# A table of mean nearest-neighbour distance, density of states near the Fermi level and density for crystals that contain platinum

We calculated the mean nearest-neighbour distance, density of states near the Fermi level and density of 8 crystals that contain platinum with PW91, using SIESTA 5.4.2, and collected the results in the table below. Unlike the other columns, the mean atomic mass needs no calculation. The formula gives it.

| crystal | structure | mean nearest-neighbour distance (Å) | DOS within 0.2 eV of the Fermi level (states/eV per atom) | mean atomic mass (u) | density (g/cm³) |
|---|---|---|---|---|---|
| Ga3Pt2 | P-3m1 | 2.5668 | 0.229 | 119.9 | 11.56 |
| LaZnPt2 | P4/mmm | 2.8435 | 0.395 | 148.6 | 12.55 |
| ZnPtAs2 | R3m | 2.4449 | 0.562 | 102.6 | 7.40 |
| Al2PtRh | C2/m | 2.6062 | 0.576 | 88.0 | 9.83 |
| LiPt3 | Cu3Au type | 2.7438 | 0.596 | 148.0 | 16.83 |
| ZnPt3 | Cu3Au type | 2.7800 | 0.983 | 162.7 | 17.78 |
| PtRu2 | CdI2 type | 2.6407 | 1.101 | 132.4 | 15.18 |
| AgPt2Ir | C2/m | 2.7489 | 1.406 | 172.6 | 18.15 |

AgPt2Ir has the highest density of states near the Fermi level in the table, at 1.406 states/eV per atom. Ga3Pt2 has the lowest density of states near the Fermi level, at 0.229 states/eV per atom. There is a clear tendency here. Where the density of states near the Fermi level is higher, the density is usually higher too.

ZnPtAs2 and Ga3Pt2 run the other way. The density of states near the Fermi level of ZnPtAs2, at 0.562 states/eV per atom, is higher than the 0.229 states/eV per atom of Ga3Pt2, yet the density of ZnPtAs2 is lower, at 7.40 g/cm³ against 11.56 g/cm³. Al2PtRh and LaZnPt2 are another exception. Al2PtRh has the higher density of states near the Fermi level (0.576 states/eV per atom against 0.395 states/eV per atom), yet its density is lower than that of LaZnPt2: 9.83 g/cm³ against 12.55 g/cm³.

Volumes from PW91 tend to be a little too large, which makes the densities a little too low.